Surface energy, density of states near the Fermi level and work function of films that contain platinum

Each of the 10 films that contain platinum in this table has its surface energy, density of states near the Fermi level and work function given, calculated with PBE in GPAW 26.7.0.

| crystal | crystal structure | film | surface energy (J/m²) | DOS within 0.2 eV of the Fermi level (states/eV per atom) | work function (eV) |
|---|---|---|---|---|---|
| PtPb(10-10) | NiAs type | 15.2 Å | 0.6 | 0.6 | 4.040 |
| CoPtO2(11-20) | R-3m | 5.7 Å | 1.5 | 0.6 | 4.892 |
| Al2Pt(110) | antifluorite | 4.2 Å | 1.4 | 0.8 | 4.519 |
| ScPt3(111) | Cu3Au type | 4.6 Å | 1.7 | 1.2 | 4.755 |
| PtW(001) | Pmma | 19.9 Å | 2.2 | 0.7 | 5.124 |
| Y2ZnPt(110) | P4/mmm | 10.1 Å | 1.0 | 0.8 | 3.354 |
| Pt2SiGe(010) | Pmc2_1 | 12.1 Å | 1.6 | 0.4 | 4.611 |
| PdPtSn8(100) | C222 | 13.1 Å | 0.7 | 0.5 | 4.112 |
| PtSn2(111) | fluorite | 7.6 Å | 0.5 | 0.5 | 4.240 |
| Fe3Pd2Pt(110) | P4/mmm | 3.8 Å | 1.8 | 1.0 | 4.735 |

The surface energy ranges from 0.5 J/m² for PtSn2(111) up to 2.2 J/m² for PtW(001). Crystals with a higher surface energy mostly have a larger work function too. PtSn2(111) and Y2ZnPt(110) are one counterexample. The surface energy of Y2ZnPt(110) (1.0 J/m²) is higher than that of PtSn2(111) (0.5 J/m²), but the work function of Y2ZnPt(110) (3.354 eV) is smaller than that of PtSn2(111) (4.240 eV).